**Calculated elastic constant C12, volume per atom and elastic constant C11 of crystals that contain barium**

The table lists the elastic constant C12, volume per atom and elastic constant C11 of 12 crystals that contain barium, calculated with SevenNet-l3i5 in SevenNet.

```
crystal	C12 (GPa)	volume per atom (Å³)	C11 (GPa)
Ba2CuS3 (P-6)	33.4	35.51	33.4
Ba2CdHgO4 (P4/mmm)	35.9	21.50	105.6
Ba4CaO5 (I4/m)	45.8	20.52	119.0
BaSc2Si2O8 (P-3)	48.1	17.09	102.2
Ba2ScBiO6 (P4/mmm)	56.2	15.54	226.1
BaNbO3 (cubic perovskite)	97.2	14.34	306.1
Ba2HfGeO6 (P4/mmm)	88.3	13.77	281.6
Ba3HfTi2O9 (P-3m1)	96.2	13.68	290.1
BaAlGaO3F2 (P-62c)	80.7	13.64	135.1
BaSrTiSnO6 (P4/mmm)	86.2	13.48	276.7
BaSr2HfTi2O9 (P-3m1)	101.3	13.16	288.1
BaCaTi2O6 (P4mm)	112.7	12.76	256.7
```

Crystals with a higher elastic constant C12 mostly have a smaller volume per atom. Counter to this tendency, the volume per atom of BaNbO3 (14.34 Å³) is larger than that of BaAlGaO3F2 (13.64 Å³), even though the elastic constant C12 of BaNbO3 is higher (97.2 GPa vs 80.7 GPa). Another exception involves Ba3HfTi2O9 and BaSrTiSnO6. The elastic constant C12 of Ba3HfTi2O9 is higher than that of BaSrTiSnO6, at 96.2 GPa versus 86.2 GPa, but its volume per atom of 13.68 Å³ is larger than the 13.48 Å³ of BaSrTiSnO6. The volume per atom ranges from 12.76 Å³ for BaCaTi2O6 to 35.51 Å³ for Ba2CuS3. For the 4 crystals that contain titanium, the mean volume per atom comes to 13.27 Å³. The remaining crystals average 18.99 Å³.